Listed here are 8 crystals that contain iodine together with their effective hole mass, band gap and density. The calculations used MS2 as implemented in VASP.

```
crystal     structure  hole mass (mₑ)  band gap (eV)  density (g/cm³)
CsSnIBrCl        Pmmm            0.05           0.32            4.044
In3I2Br         P-6m2            0.22           0.84            4.797
Rb2CdI4        I4/mmm            0.57           1.92            4.083
BiSeI            Pnma            0.90           1.76            6.789
KAs4IO6        P6/mmm            0.92           2.74            4.137
CsI         CsCl type            1.04           4.55            4.395
Bi4Se4I3Br         Pm            1.53           1.72            6.712
Cs2HI          P4/mbm            3.65           3.39            3.788
```

The highest density in the table belongs to BiSeI, at 6.789 g/cm³, and the lowest to Cs2HI, at 3.788 g/cm³. No clear trend links band gap to density in this set. Split by whether they contain caesium, the crystals differ in mean density: 4.076 g/cm³ for those 3, 5.304 g/cm³ for the others.